For 8 crystals that contain selenium, the effective hole mass, band gap and effective electron mass were calculated with PBE+D2 using Quantum ESPRESSO, and the results are collected below. Crystal structures were taken from earlier PBE+D3(BJ) relaxations. The listed mean atomic mass derives from composition alone, not from the calculations.

| crystal | structure | hole mass (mₑ) | band gap (eV) | electron mass (mₑ) | mean atomic mass (u) |
|---|---|---|---|---|---|
| Al4Se3S | P3m1 | 0.5 | 1.242 | 0.765 | 47 |
| MoSe2 | P6_3/mmc | 0.9 | 0.731 | 0.520 | 85 |
| GaIn3Se3S | P3m1 | 0.2 | 0.465 | 0.090 | 85 |
| GaInSe2 | R3m | 0.1 | 0.328 | 0.073 | 86 |
| In2SeS | P-3m1 | 0.2 | 0.551 | 0.101 | 85 |
| In4Se3S | P3m1 | 0.1 | 0.383 | 0.082 | 91 |
| Ga4Se3S | P3m1 | 0.3 | 0.928 | 0.136 | 68 |
| ScSbTeSe2 | R3m | 0.6 | 0.501 | 0.539 | 90 |

Al4Se3S has the largest effective electron mass (0.765 mₑ) and GaInSe2 the smallest effective electron mass (0.073 mₑ). Crystals with a larger effective electron mass tend to have a larger effective hole mass as well. Al4Se3S runs against this trend: its effective electron mass is larger than that of MoSe2 (0.765 mₑ against 0.520 mₑ), yet its effective hole mass is smaller (0.5 mₑ against 0.9 mₑ). Along Al4Se3S 0.765 mₑ, Ga4Se3S 0.136 mₑ, In4Se3S 0.082 mₑ, where one element moves down its group, each step brings a drop in effective electron mass. As is usual for PBE+D2, the calculated band gaps are likely smaller than measured ones.